### Point defects in crystals that contain nickel, calculated density of states near the Fermi level, change in volume per atom and distance to the site's neighbours

The table below lists the density of states near the Fermi level, change in volume per atom and distance to the site's neighbours of 10 point defects in crystals that contain nickel, calculated with PBE in VASP.

```
crystal     crystal structure                                              defect  DOS within 0.4 eV of the Fermi level (states/eV per atom)  change in volume (%)  mean distance to neighbours (Å)
SrNi2As2               I4/mmm        25% P, +3% biaxial strain in the (001) plane                                                      0.544                 −2.00                           2.2407
AlGaNi2                P4/mmm                                              25% Si                                                      0.407                 −1.16                           2.3971
In2Ni3S2                 R-3m                          Cd-doped, cell of 28 atoms                                                      0.478                 −0.05                           2.8143
Ni4CuAgSn2               R-3m  6.25% Co, +1.6% biaxial strain in the (0001) plane                                                      0.628                 −0.03                           2.8098
CoNi3Si4                   R3                          Mn-doped, cell of 32 atoms                                                      0.347                  0.18                           2.3847
Al2NiCu                P4/mmm                                            12.5% Ga                                                      0.250                  0.29                           2.7254
VNiPt                    Imm2                                              20% Li                                                      0.825                  0.50                           2.6781
Ni3Pt              Cu3Au type                                              25% Ag                                                      1.470                  0.78                           2.6155
YNi2B2C                I4/mmm                                              25% Mn                                                      0.435                  1.48                           2.0802
Ga2FeNi5N2             I4/mmm                                              20% In                                                      0.576                 14.16                           2.5896
```

Of all entries, Cd-doped In2Ni3S2 had the largest distance to the site's neighbours (2.8143 Å) and YNi2B2C with 25% Mn the smallest (2.0802 Å). The data showed no consistent trend between the density of states near the Fermi level and the distance to the site's neighbours.